### Mean nearest-neighbour distance, density, density of states near the Fermi level and formation energy of crystals of three elements

Calculated mean nearest-neighbour distance, density, density of states near the Fermi level and formation energy of 15 crystals of three elements. Method r2SCAN, program VASP 6.6.1.

```
crystal          structure  mean nearest-neighbour distance (Å)  density (g/cm³)  DOS within 0.2 eV of the Fermi level (states/eV per atom)  formation energy (eV/atom)
Zr2AgC            P6_3/mmc                                2.490              7.2                                                      0.804                     -0.5410
ZrFeCo                Imma                                2.588              7.9                                                      0.801                     -0.2256
CoBiO3                 R3m                                1.978              8.9                                                      0.621                     -1.1721
ZrWN2                 R-3m                                2.213             11.4                                                      0.444                     -0.9232
TaSO                  Cmmm                                2.180              8.2                                                      0.424                     -1.8806
Co3NiSi4                R3                                2.303              6.8                                                      0.376                     -0.4866
In2Cu3Sb              Amm2                                2.640              8.0                                                      0.331                      0.1490
Zr3HfN4               C2/m                                2.255              8.8                                                      0.311                     -1.9962
LaFeO3    cubic perovskite                                2.107              6.8                                                      0.297                     -2.7123
Cu5PdSn2                Pm                                2.630              9.5                                                      0.291                     -0.0802
VW2Si6                C2/m                                2.567              8.2                                                      0.290                     -0.3401
MoAsP                   Cm                                2.457              7.1                                                      0.265                     -0.3731
AgWO3     cubic perovskite                                2.111              9.5                                                      0.216                     -1.5930
Ga2GeS4              I-4m2                                2.380              4.3                                                      0.189                     -0.3840
ScHgF4                R-3m                                2.184              6.3                                                      0.150                     -3.0848
```

On the whole, the larger the mean nearest-neighbour distance, the higher the formation energy. Against the trend, ScHgF4 has a larger mean nearest-neighbour distance than CoBiO3, 2.184 Å against 1.978 Å, while its formation energy of -3.0848 eV/atom is lower than the -1.1721 eV/atom of CoBiO3. The same holds for Zr2AgC against Ga2GeS4, where the mean nearest-neighbour distance is larger for Zr2AgC (2.490 Å against 2.380 Å) while the formation energy is lower (-0.5410 eV/atom against -0.3840 eV/atom).